**Change in volume per atom and distance to the site's neighbours of point defects in crystals that contain cobalt: calculated values**

Calculated values of the change in volume per atom and distance to the site's neighbours are reported here for 15 point defects in crystals that contain cobalt. All calculations were carried out in the unnamed code at the PBE level.

| crystal | crystal structure | defect | change in volume (%) | mean distance to neighbours (Å) |
|---|---|---|---|---|
| Ti2CoNiSi8 | Cmmm | Mn-doped, cell of 24 atoms | -2.26 | 2.55 |
| TaAlCo2 | P4/mmm | 25% V | -2.26 | 2.67 |
| TiCo3Ir3Mo | Pm | 16.7% Ru | -0.32 | 2.65 |
| Co5Pd2 | R-3m | 5% Ni | -0.02 | 2.55 |
| Co3Ge2 | P-6m2 | As-doped, cell of 30 atoms | 0.05 | 2.51 |
| Ta4Co2N | Fd-3m | Mn-doped, cell of 28 atoms | 0.06 | 2.75 |
| Li2TiCoO4 | C2/m | 8.33% Ni | 0.10 | 2.12 |
| VCoSi | half-Heusler | Fe-doped, cell of 48 atoms | 0.11 | 2.34 |
| LiCoO2 | R-3m | Cr-doped, +2% biaxial strain in the (0001) plane, cell of 52 atoms | 0.46 | 2.00 |
| AlCo | CsCl type | 25% Zn | 0.48 | 2.47 |
| Ti3Co2NiSi3 | Amm2 | Hf-doped, cell of 36 atoms | 1.02 | 2.87 |
| Fe5Co2 | Fmmm | 25% Zn | 1.03 | 2.50 |
| Fe2CoNi2 | Cm | 25% Mn | 1.10 | 2.55 |
| GaCoCuAs | Pmn2_1 | Sn-doped, cell of 32 atoms | 1.62 | 2.73 |
| Co4SiGe3 | R3 | Bi-doped, cell of 32 atoms | 4.28 | 2.79 |

The values show no evident connection between the change in volume per atom and the distance to the site's neighbours.